# Results for crystals of three elements: minimum direct gap, mean nearest-neighbour distance and density

The table below lists the minimum direct gap, mean nearest-neighbour distance and density of 10 crystals of three elements, which I calculated with HSE06 in VASP.

| crystal | structure | minimum direct gap (eV) | mean nearest-neighbour distance (Å) | density (g/cm³) |
|---|---|---|---|---|
| LiVO3 | R-3 | 4.2 | 1.7772 | 3.6 |
| KMgF3 | cubic perovskite | 9.8 | 2.1670 | 3.1 |
| MgZnS2 | Pmc2_1 | 3.9 | 2.3743 | 3.0 |
| Sr2CaS3 | P-3m1 | 4.1 | 2.9479 | 3.3 |
| Sr3SiO | Imma | 0.6 | 2.6689 | 4.0 |
| Al2AsP | Pmn2_1 | 2.3 | 2.3900 | 3.1 |
| LiInS2 | R-3m | 2.9 | 2.6374 | 4.1 |
| Sn3PbTe4 | Pm-3m | 0.2 | 3.1981 | 6.8 |
| Sc2Ge2O7 | C2/m | 6.4 | 1.8021 | 4.2 |
| ZrSnS4 | P-4m2 | 1.8 | 2.5508 | 4.0 |

I find the largest mean nearest-neighbour distance for Sn3PbTe4, at 3.1981 Å, and the smallest for LiVO3, at 1.7772 Å. On the whole, crystals with a larger mean nearest-neighbour distance have a smaller minimum direct gap, though the rule is not strict. I would point to Sr2CaS3 and Al2AsP as a case that goes against this. Although Sr2CaS3 has the larger mean nearest-neighbour distance (2.9479 Å, compared with 2.3900 Å), its minimum direct gap (4.1 eV) is larger than that of Al2AsP (2.3 eV).